## Results for crystals of three elements: formation energy and volume per atom

We calculated the formation energy and volume per atom of 12 crystals of three elements with r2SCAN, using the unnamed code, and collect the results here. Note that the mean atomic mass comes from the formula alone, not from the calculations.

| crystal | formation energy (eV/atom) | mean atomic mass (u) | volume per atom (Å³) |
|---|---|---|---|
| WMoB8 (Pmmm) | -0.1479 | 36.63 | 8.5 |
| Co3Ni3Ir (R3m) | 0.0575 | 77.87 | 11.4 |
| InIrO4 (I4_1md) | -1.1703 | 61.84 | 11.7 |
| Sr3P2O8 (R-3m) | -3.1672 | 34.83 | 12.8 |
| Ta8B3C (P422) | -0.4888 | 124.34 | 13.4 |
| TiIrSi2 (Pmmm) | -0.5263 | 74.06 | 13.6 |
| NaBiO3 (R-3) | -1.2751 | 55.99 | 14.3 |
| Ga4P3N (Pm-3m) | 0.2103 | 48.23 | 15.1 |
| In3Au2Sn (R-3m) | -0.2555 | 142.85 | 24.0 |
| Y3Sb2S (P-3m1) | -1.6724 | 90.38 | 26.9 |
| Pb4Se5S3 (Cm) | -0.1058 | 109.99 | 28.5 |
| Al2HgTe4 (P-42m) | -0.4675 | 109.28 | 32.8 |

The formation energy is highest for Ga4P3N, with 0.2103 eV/atom, and lowest for Sr3P2O8, with -3.1672 eV/atom. In this table there is no clear relation between the formation energy and the mean atomic mass. If we split the table, the 3 crystals that contain oxygen come to a mean formation energy of -1.8709 eV/atom, compared with -0.3774 eV/atom for the remaining ones.